## Computed band gaps of crystals with the rock-salt structure that contain fluorine

We calculate the band gaps of 6 crystals with the rock-salt structure that contain fluorine with LDA, using FLEUR, and collect the results below. The crystal structures come from an earlier relaxation with PBEsol. Unlike the other columns, the mean atomic mass follows from the formula rather than from the calculations.

| crystal | mean atomic mass (u) | band gap (eV) |
|---|---|---|
| CsF | 76 | 5.187 |
| AgF | 63 | 0.000 |
| RbF | 52 | 5.382 |
| KF | 29 | 5.901 |
| NaF | 21 | 5.961 |
| LiF | 13 | 8.977 |

- LiF tops the table in band gap with 8.977 eV. AgF sits at the bottom with 0.000 eV.
- Crystals with a larger band gap mostly have a lower mean atomic mass.
- The trend fails for CsF against AgF: CsF leads in band gap (5.187 eV against 0.000 eV), but its mean atomic mass is higher (76 u against 63 u).
- Down the group, the band gap drops steadily: LiF 8.977 eV, NaF 5.961 eV, KF 5.901 eV, RbF 5.382 eV, CsF 5.187 eV.